Crystals that contain aluminium: maximum zone-centre phonon frequency without LO shift and density

This table gives the maximum zone-centre phonon frequency without LO shift and density of 19 crystals that contain aluminium. The figures were calculated, using PBEsol within VASP 6.6.1.

```
crystal,structure,"max. phonon at Γ, no LO shift (cm⁻¹)",density (g/cm³)
TaAl,P4/mmm,303.10,10.53
AlIn3N4,R-3m,604.67,7.72
ZnAlPb,P4mm,222.06,7.51
MnAlCo2,Heusler,359.73,7.46
TiAlCoAg,P4mm,316.81,7.16
AlIn3,P4/mmm,191.21,6.60
Y2AlInN4,P2/m,624.40,6.29
Zn2AlGa3O8,R-3m,697.72,5.77
NbAl2,P6/mmm,389.51,5.08
YAl2InN4,P3m1,770.76,4.85
ZnAlC,half-Heusler,269.21,4.80
Al2InSb3,P3m1,317.07,4.77
Al5InSb6,P3m1,323.16,4.50
Al3GaInAs5,Imm2,375.20,4.45
Al3Cu,I4/mmm,342.39,4.05
Al3Ga,Cmmm,334.07,3.82
Al5As4P,Cm,413.24,3.45
NbAl12,Im-3,332.70,3.14
Al4GaP5,R3m,469.80,2.71
```

In this table there is no clear relation between the density and the maximum zone-centre phonon frequency without LO shift. The highest density in the table belongs to TaAl, at 10.53 g/cm³, and the lowest to Al4GaP5, at 2.71 g/cm³.